## Crystals that contain bismuth and their effective electron mass, formation energy and mean nearest-neighbour distance

The table below lists the effective electron mass, formation energy and mean nearest-neighbour distance of 9 crystals that contain bismuth, calculated with rSCAN in VASP 6.6.1. Mean atomic masses were taken from the formulas, not from the calculations.

| crystal | structure | electron mass (mₑ) | formation energy (eV/atom) | mean atomic mass (u) | mean nearest-neighbour distance (Å) |
|---|---|---|---|---|---|
| Ta4Fe4Bi3Sb | P-43m | 0.38 | 0.14 | 141.3 | 2.591 |
| Ta4Fe4BiSb3 | P-43m | 0.36 | −0.09 | 126.8 | 2.564 |
| Al4Bi2SbAs | P-42m | 0.05 | −0.18 | 90.3 | 2.599 |
| Ag6BiPS6 | R3 | 0.43 | −0.19 | 77.1 | 2.366 |
| BiTeF | P6_3mc | 0.30 | −1.22 | 118.5 | 2.700 |
| Ba2Ca2BiSbS | I4mm | 0.22 | −1.57 | 102.5 | 3.029 |
| Li2BiSbO6 | R3 | 0.49 | −1.62 | 44.1 | 2.023 |
| AlBiO3 | R3m | 1.21 | −1.86 | 56.8 | 2.065 |
| TaPb2BiO6 | Amm2 | 0.55 | −1.90 | 90.0 | 2.070 |

In most cases a crystal with a larger mean nearest-neighbour distance than another has a smaller effective electron mass. An exception is Ta4Fe4Bi3Sb: its mean nearest-neighbour distance is larger than that of Ta4Fe4BiSb3 (2.591 Å against 2.564 Å), yet its effective electron mass is larger (0.38 mₑ against 0.36 mₑ). Some of these crystals exist only on paper, and calculations like these do not show which of them can be made.